Results for crystals that contain selenium: densities of states near the Fermi level

Here we turn to 9 crystals that contain selenium. Their densities of states near the Fermi level, as listed in the table, come from calculations with WC performed in FLEUR MaX-R8.1. The structures used here are those obtained from a preceding relaxation with PBEsol. As for the mean atomic mass, it follows from the formula alone and is not a product of the calculations.

```
crystal,structure,mean atomic mass (u),DOS within 0.2 eV of the Fermi level (states/eV per atom)
TeSe,P4/mmm,103,0.603
TiSe,NiAs type,63,0.571
ZnHg2TeSe2,Immm,125,0.461
HgSnTeSe,R3m,131,0.400
HfSe,NiAs type,129,0.308
InSe,Pnma,97,0.264
Cd4Se3S,P4/mmm,90,0.262
AgBiSe2,P4/mmm,119,0.261
Cr2Se3,R-3,68,0.100
```

In this set, knowing the density of states near the Fermi level of a crystal says little about its mean atomic mass. Within this set, TeSe shows the highest density of states near the Fermi level and Cr2Se3 the lowest.